The table lists degree of spin polarisation near the Fermi level and net spin moment per atom for 9 crystals that contain nickel, calculated with PBE in CP2K. All structures had been relaxed with PBEsol before these calculations.

| crystal | structure | degree of spin polarisation (%) | net moment per atom (μB) |
|---|---|---|---|
| Fe2Ni | antifluorite | 75.2 | 2.2 |
| Fe2Ni | Immm | 58.7 | 2.0 |
| Fe3Ni2 | C2/m | 61.9 | 1.8 |
| Co2NiGe | Heusler | 57.5 | 0.7 |
| MnCoNi2B2 | Cm | 34.3 | 0.6 |
| Fe3NiB4 | Imm2 | 56.2 | 0.5 |
| FeNiB2 | I-4m2 | 28.5 | 0.3 |
| NiCu | P4/mmm | 60.0 | 0.3 |
| NiCu2SnS4 | I-4 | 27.9 | 0.1 |

The net spin moment per atom and the degree of spin polarisation near the Fermi level largely follow each other: a larger net spin moment per atom usually comes with a higher degree of spin polarisation near the Fermi level. MnCoNi2B2 departs from this. Its net spin moment per atom is larger than that of NiCu (0.6 μB against 0.3 μB), yet its degree of spin polarisation near the Fermi level is lower (34.3 % against 60.0 %). The highest degree of spin polarisation near the Fermi level is found for Fe2Ni (antifluorite) and the lowest degree of spin polarisation near the Fermi level for NiCu2SnS4, at 75.2 % and 27.9 %. Of the crystals listed, 3 contain boron. Their mean degree of spin polarisation near the Fermi level is 39.7 %, compared with 56.9 % for the others.